The table below holds the mean nearest-neighbour distance, formation energy and maximum zone-centre phonon frequency without LO shift of 12 crystals that contain nitrogen. All values were calculated with PET-MAD-S 1.6 in UPET 0.3.1.

```
crystal	structure	mean nearest-neighbour distance (Å)	formation energy (eV/atom)	max. phonon at Γ, no LO shift (cm⁻¹)
YSc4AlN6	P2/m	2.21	-1.946	700.98
Hf6CN5	P-3m1	2.26	-1.803	595.18
Y2AlInN4	I-4m2	2.16	-1.179	608.07
ScGaN2	P4/mmm	2.18	-1.143	574.60
TaNbN	P3m1	2.18	-0.939	505.29
YAlGa2N4	I-4m2	2.04	-0.753	716.48
ScAl2In3N6	C2/m	2.14	-0.714	672.97
HfW3N4	C2/m	2.18	-0.629	621.06
AlGa3In2N6	P3m1	1.96	-0.573	770.38
Ga2B2PN3	Cm	1.71	-0.468	983.35
ZrSeSN2	I-4m2	2.11	-0.164	655.48
GeSn5N8	Pm	1.98	0.166	816.80
```

Where the mean nearest-neighbour distance is larger, the formation energy is mostly lower. A counterexample is TaNbN, whose mean nearest-neighbour distance of 2.18 Å is larger than the 2.16 Å of Y2AlInN4, while its formation energy, −0.939 eV/atom, is higher than the −1.179 eV/atom found for Y2AlInN4. Of the crystals listed, Hf6CN5 has the largest mean nearest-neighbour distance, at 2.26 Å, and Ga2B2PN3 the smallest mean nearest-neighbour distance, at 1.71 Å.

Whether every one of these crystals can be made is not settled by such calculations. Some exist only on paper.